Results for point defects in crystals that contain tellurium: maximum gap near the Fermi level and maximum atomic spin moment

Below are 7 point defects in crystals that contain tellurium with their maximum gap near the Fermi level and maximum atomic spin moment, as calculated in CP2K 2026.2 with PBE. The structures used here come from an earlier relaxation with r2SCAN.

| crystal | crystal structure | defect | max. gap near the Fermi level (eV) | max. spin moment of an atom (μB) |
|---|---|---|---|---|
| TeO2 | P4_12_12 | F interstitial, cell of 25 atoms | 2.002 | 0.45 |
| Cs2MnTe2 | C2/c | Rb-doped, cell of 30 atoms | 1.859 | 4.54 |
| CaTe2 | Pa-3 | P-doped, cell of 24 atoms | 1.258 | 0.58 |
| CdTe | zinc blende | Cd-on-Te antisite, cell of 32 atoms | 0.913 | 0.34 |
| Zn6WTeN8 | Pm | 6.25% C | 0.867 | 0.52 |
| Zn3TeSeS | P3m1 | Zn vacancy (next to 1 S and 3 Se), cell of 35 atoms | 0.829 | 0.00 |
| Li4Nb3Mn3Te2O16 | Cm | Mn-on-Li antisite (site 4 of 4), cell of 28 atoms | 0.584 | 4.95 |

The maximum gap near the Fermi level ranges from 0.584 eV for the Mn-on-Li antisite in Li4Nb3Mn3Te2O16 up to 2.002 eV for the F interstitial in TeO2. Sorting by maximum gap near the Fermi level does not bring the maximum atomic spin moment into any recognisable order.